# Table of crystals that contain oxygen with computed formation energy, bulk modulus, elastic constant C33 and density of states near the Fermi level

We computed formation energy, bulk modulus, elastic constant C33 and density of states near the Fermi level with PBE+D3(BJ) in VASP for 6 crystals that contain oxygen, and the table gives the results.

```
crystal,structure,formation energy (eV/atom),bulk modulus (GPa),C33 (GPa),DOS within 0.2 eV of the Fermi level (states/eV per atom)
SnO,P4/nmm,-1.37,42.2,41.5,0.0
WMoS2O2,P-6m2,-1.30,80.5,62.4,0.1
CuSnO2,I4mm,-0.88,87.6,111.8,0.6
CoAg2GeO4,P-3m1,-0.84,71.3,52.5,0.3
CuO,P4_2/mmc,-0.56,153.3,352.9,0.6
PtIrO4,P-3m1,-0.49,80.1,42.4,0.4
```

At one end of the bulk modulus range we find CuO with 153.3 GPa, and at the other end SnO with 42.2 GPa. There is a clear tendency in the table for a higher bulk modulus to come with a higher elastic constant C33. The tendency does not hold for PtIrO4 and CoAg2GeO4. The bulk modulus is 80.1 GPa for PtIrO4 and 71.3 GPa for CoAg2GeO4, while the elastic constant C33 is 42.4 GPa and 52.5 GPa respectively, so the elastic constant C33 of PtIrO4 is lower.